Band gap and surface energy of films that contain rubidium

Calculations with PBE in the unnamed code provided the band gap and surface energy of the 9 films that contain rubidium in the table.

| crystal | crystal structure | film | band gap (eV) | surface energy (J/m²) |
|---|---|---|---|---|
| RbBH4(001) | F-43m | 13.9 Å | 5.63 | 0.09 |
| RbF(001) | rock salt | 23.0 Å | 4.88 | 0.15 |
| RbKCl2(110) | P4/mmm | 13.1 Å | 4.75 | 0.11 |
| RbCl(001) | rock salt | 10.0 Å | 4.68 | 0.10 |
| RbBiO2(001) | C2/c | 5.0 Å | 2.39 | 0.22 |
| RbScO2(11-20) | P6_3/mmc | 4.9 Å | 1.79 | 0.79 |
| CsRb4Ca2As3(100) | I4/mmm | 5.5 Å | 0.22 | 0.19 |
| Rb2NiTe2(010) | Immm | 16.3 Å | 0.00 | 0.32 |
| Rb3As(0001) | P6_3/mmc | 10.9 Å | 0.00 | 0.17 |

The surface energy tends to decrease as the band gap increases: crystals whose band gap is larger mostly have a lower surface energy. Although the band gap of RbScO2(11-20) (1.79 eV) is larger than that of Rb3As(0001) (0.00 eV), the surface energy of RbScO2(11-20) (0.79 J/m²) is higher than that of Rb3As(0001) (0.17 J/m²). A further exception is RbF(001): its band gap of 4.88 eV is larger than that of RbCl(001) (4.68 eV), yet its surface energy of 0.15 J/m² is higher than that of RbCl(001) (0.10 J/m²).